The table lists the calculated lattice parameter a and density of 8 crystals of the WC type. All values were obtained with LAK in VASP.

\begin{tabular}{lrr}
\hline
crystal & a (Å) & density (g/cm³) \\
\hline
VN & 2.756 & 6.16 \\
PtRu & 2.799 & 16.33 \\
TiAl & 2.907 & 3.67 \\
LiMg & 3.102 & 1.23 \\
ScN & 3.123 & 4.08 \\
TiSe & 3.454 & 5.97 \\
HfSe & 3.545 & 10.79 \\
ZrSe & 3.623 & 6.78 \\
\hline
\end{tabular}

The lattice parameter a ranges from 2.756 Å for VN to 3.623 Å for ZrSe. The density and the lattice parameter a appear unrelated in these data. Replacing one element by the next one down its group gives the series TiSe 3.454 Å, ZrSe 3.623 Å, HfSe 3.545 Å. The lattice parameter a does not change in one direction along it.